Listed here are the density, formation energy and minimum direct gap of 12 crystals that contain hafnium, as obtained from LDA calculations run in SIESTA.

| crystal | structure | density (g/cm³) | formation energy (eV/atom) | minimum direct gap (eV) |
|---|---|---|---|---|
| Sr2ZrHfO6 | I4/m | 6.8 | -3.8572 | 3.864 |
| HfO2 | C2/m | 8.4 | -3.9246 | 5.176 |
| ZrHfO4 | Cmmm | 7.5 | -3.9056 | 3.535 |
| Hf2SeS3 | P3m1 | 6.9 | -1.7082 | 1.220 |
| HfSi3C4 | P3m1 | 5.6 | -0.1253 | 0.877 |
| HfO2 | Pca2_1 | 10.9 | -4.0197 | 4.501 |
| ZrHfO4 | P2_1 | 8.2 | -4.0726 | 3.741 |
| HfO2 | P4_2/nmc | 11.0 | -3.9982 | 4.632 |
| ZrHfO4 | Pc | 8.5 | -3.9913 | 4.106 |
| HfTiN2Cl2 | Pmm2 | 5.3 | -2.1922 | 0.897 |
| HfSnO4 | P-4m2 | 9.1 | -2.9002 | 1.884 |
| Zr3HfO8 | P-42m | 7.5 | -3.9612 | 4.119 |

- The density ranges from 5.3 g/cm³ for HfTiN2Cl2 to 11.0 g/cm³ for HfO2 (P4_2/nmc).
- There is a tendency for the density to be lower when the formation energy is higher.
- Compare HfSnO4 with Zr3HfO8. The formation energy of HfSnO4 is higher (-2.9002 eV/atom against -3.9612 eV/atom), while its density is higher (9.1 g/cm³ against 7.5 g/cm³), contrary to the tendency.
- The 9 crystals that contain oxygen have a mean density of 8.7 g/cm³. For the others, the mean is 5.9 g/cm³.

Densities calculated with LDA are usually slightly too high, because the volumes come out slightly smaller than measured.